What follows is a table of shear modulus and bulk modulus for 9 crystals that contain phosphorus, computed with MACE at the MACE-MPA-0+D3(BJ) level.

```
crystal,shear modulus (GPa),bulk modulus (GPa)
AlGa2In3As3P3 (P31c),28,67.18
Al2Ga5InSb2P6 (Pm),28,71.81
AlP (zinc blende),44,101.78
AlGa4P5 (I-4m2),41,87.02
In4SbAsP2 (P-42m),22,59.79
Al6SbAs2P3 (Cm),39,90.97
Ga3SbAsP (Cm),35,70.37
SrHgPBr (Pmm2),16,31.06
In5SbAs2P2 (I-4m2),21,59.84
```

In general, the bulk modulus follows the shear modulus: where the shear modulus is higher, the bulk modulus is usually higher too. An example that runs the other way is AlGa4P5, whose shear modulus of 41 GPa is higher than the 39 GPa of Al6SbAs2P3, while its bulk modulus, 87.02 GPa, is lower than the 90.97 GPa found for Al6SbAs2P3. Averaged over the 5 crystals that contain aluminium, the bulk modulus is 83.75 GPa. For the remaining crystals the mean is 55.27 GPa.